A table of density and formation energy for crystals that contain ruthenium

This table lists the density and formation energy of 12 crystals that contain ruthenium. The values were calculated with r2SCAN in the unnamed plane-wave code. Unlike the other values, the mean atomic mass is not a result of the calculations. It is taken from the formula.

\begin{tabular}{lrrr}
\hline
crystal & density (g/cm³) & formation energy (eV/atom) & mean atomic mass (u) \\
\hline
CoNiPdRuSi8 (R3m) & 5.448 & -0.32 & 45.8 \\
IrRuSi4 (P4/mmm) & 7.456 & -0.38 & 67.6 \\
HfTi4RuC2N4 (C2) & 7.524 & -1.29 & 45.9 \\
TiAl2Ru3 (P4/mmm) & 8.204 & -0.79 & 67.5 \\
V2CoRuGe2 (Pmn2\_1) & 8.347 & -0.21 & 67.9 \\
CoPdRu2Si2 (P-6m2) & 9.182 & -0.22 & 70.6 \\
Ti5Ru4W (P4/mmm) & 9.333 & -0.67 & 82.7 \\
NbRu4Mo (C2/m) & 11.080 & 0.12 & 98.9 \\
TaNb4Ru5 (C2/m) & 11.146 & -0.35 & 105.8 \\
Ru9Mo (P-6m2) & 12.187 & 0.02 & 100.6 \\
IrRu11 (Pmm2) & 13.322 & -0.02 & 108.7 \\
Ta2CuRu (P4mm) & 14.263 & -0.15 & 131.6 \\
\hline
\end{tabular}

Among these crystals, the density is highest for Ta2CuRu, with 14.263 g/cm³. It is lowest for CoNiPdRuSi8, with 5.448 g/cm³. Most crystals with a higher density also show a higher mean atomic mass. This does not have to hold for every pair.

Comparing HfTi4RuC2N4 and IrRuSi4 shows an exception. The density is higher for HfTi4RuC2N4 (7.524 g/cm³) than for IrRuSi4 (7.456 g/cm³). The mean atomic mass, however, is lower for HfTi4RuC2N4 (45.9 u) than for IrRuSi4 (67.6 u). To find the density, we divide the mean atomic mass by the volume per atom. The mass is given in u and the volume in Å³. Multiplying by 1.6605 converts the result to g/cm³. Of the crystals in the table, 3 contain silicon. Their mean density is 7.362 g/cm³. The mean density of all others is 10.601 g/cm³.